Computed values of volume per atom and density for crystals that contain hydrogen

The volume per atom and density of 14 crystals that contain hydrogen were obtained from PBE+D3(BJ) calculations run in VASP, and the results are tabulated here. No calculation was needed for the mean atomic mass, which followed from the formula.

```
crystal	structure	volume per atom (Å³)	mean atomic mass (u)	density (g/cm³)
H7C2SN	Cc	9.4	7.01	1.2
H4C5	P2_1/c	9.4	7.12	1.3
MgH16Cl2O8	P1	11.3	8.86	1.3
SiH8N2F6	Fm-3m	8.1	10.48	2.2
NaH12BrO6	P1	14.6	10.55	1.2
H2CClF	P2_1	14.1	13.70	1.6
AgH8O4F	P1	11.7	14.21	2.0
HCl4	Pm-3m	16.9	28.56	2.8
NiH	rock salt	6.2	29.85	8.0
SnH3	R-3c	15.2	30.43	3.3
H2SeBr	P4/mmm	14.0	40.22	4.8
Sc12H	P1	23.1	41.58	3.0
Rb2HgHF2	P4/mmm	26.0	68.42	4.4
Sn8HSe8	F-43m	24.9	93.09	6.2
```

NiH and SnH3 had nearly the same mean atomic mass, 29.85 u and 30.43 u, but clearly different densities, 8.0 g/cm³ and 3.3 g/cm³. Where the mean atomic mass was higher, the density was usually higher too. Sc12H and NiH went against this. With a mean atomic mass of 41.58 u, Sc12H exceeded NiH, at 29.85 u, yet the density of Sc12H was 3.0 g/cm³ and thus lower than the 8.0 g/cm³ of NiH. The atoms of Sc12H were heavier than those of NiH, yet Sc12H was the less dense crystal. The reason was its larger volume per atom, 23.1 Å³ compared with 6.2 Å³. Averaged over the 3 crystals that contain carbon, the density was 1.4 g/cm³. For the rest it was 3.6 g/cm³.

Some of these crystals exist only on paper, and calculations of this kind could not show whether all of them can be made.